The table lists 14 films that contain sulfur together with their electron affinity, ionisation energy and minimum direct gap, calculated with PBE in CP2K. Structural relaxation preceded the calculations and was carried out with PBEsol.

| crystal | crystal structure | film | electron affinity (eV) | ionisation energy (eV) | minimum direct gap (eV) |
|---|---|---|---|---|---|
| Na2S(001) | Pnma | 4.2 Å | 1.4 | 3.059 | 1.7 |
| Ge3Te2S(010) | Cm | 4.0 Å | 3.8 | 4.605 | 0.9 |
| Pb2SeS(10-10) | R-3m | 4.9 Å | 3.5 | 4.661 | 1.2 |
| Pb5TeSe2S2(11-20) | R-3m | 4.3 Å | 3.2 | 4.713 | 1.5 |
| GeSn2Te2S(11-20) | P3m1 | 4.2 Å | 3.7 | 4.723 | 1.1 |
| Hg5Te2Se2S(11-20) | R3m | 6.6 Å | 4.2 | 5.068 | 0.9 |
| Al2CS(11-20) | P3m1 | 3.4 Å | 3.5 | 5.306 | 2.2 |
| PdSeS(100) | Pca2_1 | 5.8 Å | 4.7 | 5.357 | 0.8 |
| AlAgS2(11-20) | P3m1 | 5.2 Å | 4.7 | 5.531 | 1.1 |
| TiAg4S4(100) | I-42m | 11.8 Å | 4.8 | 5.684 | 0.9 |
| Zn2SeS(11-20) | R3m | 7.8 Å | 3.6 | 5.856 | 2.2 |
| ZnS(10-10) | wurtzite | 9.8 Å | 3.6 | 5.950 | 2.4 |
| AlInS3(11-20) | R3c | 9.4 Å | 4.7 | 6.054 | 1.4 |
| Mg5Se2S3(010) | Cm | 4.1 Å | 3.3 | 6.653 | 3.4 |

The electron affinity and the minimum direct gap tend to move in opposite directions across the table. A counterexample is provided by ZnS(10-10) and Pb5TeSe2S2(11-20). The electron affinity is 3.6 eV for ZnS(10-10) and 3.2 eV for Pb5TeSe2S2(11-20), so that of ZnS(10-10) is larger. The minimum direct gap is 2.4 eV for ZnS(10-10) and 1.5 eV for Pb5TeSe2S2(11-20), so that of ZnS(10-10) is larger. The largest electron affinity in the table belongs to TiAg4S4(100), with 4.8 eV, and the smallest to Na2S(001), with 1.4 eV.